In the table below, 16 point defects in crystals that contain selenium are listed together with their change in volume per atom, distance to the site's neighbours and density of states near the Fermi level, which were calculated with r2SCAN+D3(BJ) using VASP.

<table>
<tr><th>crystal</th><th>crystal structure</th><th>defect</th><th>change in volume (%)</th><th>mean distance to neighbours (Å)</th><th>DOS within 0.4 eV of the Fermi level (states/eV per atom)</th></tr>
<tr><td>Hf2TeSe3</td><td>P-3m1</td><td>25% Nb</td><td>-3.93</td><td>2.690</td><td>0.30</td></tr>
<tr><td>PtSe2</td><td>CdI2 type</td><td>Rh-doped, cell of 27 atoms</td><td>-2.28</td><td>2.483</td><td>0.17</td></tr>
<tr><td>ZrHf2Te2Se4</td><td>P3m1</td><td>P-doped, cell of 36 atoms</td><td>-1.61</td><td>2.547</td><td>0.18</td></tr>
<tr><td>NbWTe2Se2</td><td>P-6m2</td><td>25% Sb</td><td>-1.45</td><td>2.963</td><td>0.39</td></tr>
<tr><td>Pt2SnSe6</td><td>P-3m1</td><td>4.17% Sb</td><td>-1.27</td><td>2.861</td><td>0.19</td></tr>
<tr><td>Zr2Pt3Se7S3</td><td>P3m1</td><td>4.76% As</td><td>-1.23</td><td>2.476</td><td>0.15</td></tr>
<tr><td>Bi3Se4</td><td>R-3m</td><td>S-doped, cell of 28 atoms</td><td>-0.72</td><td>3.019</td><td>0.35</td></tr>
<tr><td>TaNbTe2SeS</td><td>P3m1</td><td>N-doped, cell of 36 atoms</td><td>-0.71</td><td>2.030</td><td>0.67</td></tr>
<tr><td>NbWSe4</td><td>P-6m2</td><td>P-doped, cell of 24 atoms</td><td>-0.57</td><td>2.405</td><td>0.47</td></tr>
<tr><td>NbW3Se6S2</td><td>P3m1</td><td>P-doped, cell of 36 atoms</td><td>-0.52</td><td>2.402</td><td>0.30</td></tr>
<tr><td>Ta2Se</td><td>P4/nmm</td><td>W-doped, cell of 24 atoms</td><td>-0.39</td><td>3.002</td><td>0.56</td></tr>
<tr><td>Pt3TeSe5</td><td>P3m1</td><td>Ga-doped, cell of 36 atoms</td><td>-0.38</td><td>2.597</td><td>0.19</td></tr>
<tr><td>TaWSeS3</td><td>P3m1</td><td>P-doped, cell of 36 atoms</td><td>-0.29</td><td>2.411</td><td>0.42</td></tr>
<tr><td>ZrTiTeSe3</td><td>Pm</td><td>Al-doped, cell of 24 atoms</td><td>0.42</td><td>2.616</td><td>0.22</td></tr>
<tr><td>TiSe2</td><td>CdI2 type</td><td>Bi-doped, cell of 27 atoms</td><td>1.03</td><td>2.930</td><td>0.37</td></tr>
<tr><td>Pt3Se5S</td><td>R3</td><td>20% Bi</td><td>1.63</td><td>2.725</td><td>0.27</td></tr>
</table>

No clear relation between the density of states near the Fermi level and the distance to the site's neighbours is seen in this table. The 5 crystals that contain sulfur have a mean distance to the site's neighbours of 2.409 Å, the others one of 2.738 Å. In this set, the distance to the site's neighbours is largest for S-doped Bi3Se4 and smallest for N-doped TaNbTe2SeS, with values of 3.019 Å and 2.030 Å.